### Results on bulk modulus and volume per atom for crystals with the fcc structure

The following table gives calculated values for 10 crystals with the fcc structure. The bulk modulus and volume per atom were computed with WC, and all runs were performed with GPAW.

| crystal | bulk modulus (GPa) | volume per atom (Å³) |
|---|---|---|
| Li | 13 | 20.64 |
| Ti | 117 | 16.65 |
| Ru | 333 | 13.45 |
| Rh | 286 | 13.72 |
| Pt | 276 | 15.20 |
| Hf | 110 | 21.74 |
| Zr | 96 | 22.29 |
| Pd | 200 | 14.71 |
| Ir | 380 | 14.14 |
| Sc | 54 | 23.57 |

A larger volume per atom is, for the most part, accompanied by a lower bulk modulus. This does not hold for Zr and Li. The volume per atom is 22.29 Å³ for Zr and 20.64 Å³ for Li, while the bulk modulus is 96 GPa and 13 GPa, so the bulk modulus of Zr is higher. The volume per atom ranges from 13.45 Å³ for Ru to 23.57 Å³ for Sc.